### Films that contain nitrogen and their calculated minimum direct gap and ionisation energy

Listed here are 10 films that contain nitrogen together with their minimum direct gap and ionisation energy, which were computed with PBEsol using VASP 6.6.1.

| crystal | crystal structure | film | minimum direct gap (eV) | ionisation energy (eV) |
|---|---|---|---|---|
| KSeCN(010) | Pbcm | 13.4 Å | 3.64 | 5.6 |
| NaN3(100) | C2/m | 8.9 Å | 4.31 | 5.6 |
| MgSiN2(110) | – | 10 Å, Mg at the surface | 2.82 | 5.4 |
| GaInAsN(11-20) | P3m1 | 3.7 Å | 1.83 | 5.4 |
| MgGeN2(11-20) | R3m | 6.4 Å | 1.00 | 5.1 |
| YAl2N3(110) | Cmc2_1 | 10.0 Å | 2.07 | 3.8 |
| Sc2InN3(10-10) | P-3m1 | 11.1 Å | 0.39 | 3.7 |
| Sc4GaN5(110) | C2/m | 8.9 Å | 0.93 | 3.5 |
| YScN2(010) | C2/m | 5.0 Å | 0.32 | 3.1 |
| LiZnN(110) | half-Heusler | 6.9 Å | 0.53 | 2.9 |

In general, a larger minimum direct gap goes along with a higher ionisation energy in this set. The tendency does not hold for every pair. YAl2N3(110) has the larger minimum direct gap (2.07 eV against 1.83 eV for GaInAsN(11-20)), yet its ionisation energy of 3.8 eV is lower than that of GaInAsN(11-20), at 5.4 eV. For the 3 crystals that contain scandium, the mean ionisation energy comes to 3.4 eV, and for the others to 4.8 eV.